## Computed electron affinity and surface energy for films that contain zinc

For each of 7 films that contain zinc, the table shows the electron affinity and surface energy. These are calculated values (PW91, SIESTA).

| crystal | crystal structure | film | electron affinity (eV) | surface energy (J/m²) |
|---|---|---|---|---|
| ZnCdTe2(11-20) | R3m | 6.8 Å | 3.646 | 0.3 |
| MgZnTe2(100) | Pmn2_1 | 4.5 Å | 2.729 | 0.3 |
| ZnS2(001) | Pa-3 | 9.0 Å | 3.752 | 0.3 |
| ZnCdO2(110) | P4/mmm | 4.5 Å | 4.529 | 0.6 |
| ZnO(10-10) | wurtzite | 8.5 Å | 4.716 | 1.1 |
| MgZnO2(11-20) | P3m1 | 4.9 Å | 3.360 | 1.3 |
| Mg2ZnO3(001) | Immm | 18.1 Å | 2.576 | 2.2 |

By electron affinity, ZnO(10-10) comes out on top with 4.716 eV and Mg2ZnO3(001) at the bottom with 2.576 eV. Knowing the electron affinity of a crystal in this table says little about its surface energy. The 3 crystals that contain magnesium have a mean electron affinity of 2.888 eV, the rest one of 4.161 eV.